## Crystals of two elements: density, density of states near the Fermi level and mean nearest-neighbour distance

Below are 14 crystals of two elements with their density, density of states near the Fermi level and mean nearest-neighbour distance. The values come from r2SCAN calculations run in the unnamed plane-wave code. The mean atomic mass is not a calculated result. It follows from the chemical formula.

```
crystal    structure  density (g/cm³)  mean atomic mass (u)  DOS within 0.2 eV of the Fermi level (states/eV per atom)  mean nearest-neighbour distance (Å)
Si2N          rutile             1.70                 23.39                                                        0.2                                1.620
VSi2            Fddd             4.74                 35.70                                                        0.4                                2.454
CuO         P4_2/mnm             5.64                 39.77                                                        1.0                                1.901
Al3Rh2         P-3m1             6.24                 57.35                                                        0.6                                2.500
Ni7Cu          Fm-3m             9.28                 59.30                                                        1.1                                2.466
FeAs     zinc blende             6.17                 65.38                                                        0.7                                2.253
FeSn          P6/mmm             7.89                 87.28                                                        0.5                                2.678
PdSe2           Pnnm             7.04                 88.12                                                        0.6                                2.459
VSb2          I4/mcm             8.13                 98.15                                                        0.7                                2.826
Nb8Au         I4/mmm             9.67                104.47                                                        0.8                                2.834
Ag2Pd7         P-31m            11.52                106.74                                                        1.3                                2.771
AlW2            Fmmm            14.10                131.55                                                        0.5                                2.684
InAu          P4/mmm            12.49                155.89                                                        0.3                                2.846
CuAu3     Cu3Au type            16.87                163.61                                                        0.3                                2.835
```

- The density mostly follows the mean atomic mass. A higher mean atomic mass usually comes with a higher density.
- Not every crystal fits. PdSe2 has the higher mean atomic mass (88.12 u, against 59.30 u for Ni7Cu) but the lower density (7.04 g/cm³, against 9.28 g/cm³).
- Although the atoms of PdSe2 are heavier than those of Ni7Cu, PdSe2 is less dense. This is because its volume per atom, 20.794 Å³, is larger than that of Ni7Cu, 10.606 Å³.
- Among these crystals, CuAu3 has the highest density (16.87 g/cm³) and Si2N the lowest density (1.70 g/cm³).
- Crystals that contain gold, 3 in all, average 13.01 g/cm³ in density, against 7.50 g/cm³ for the rest.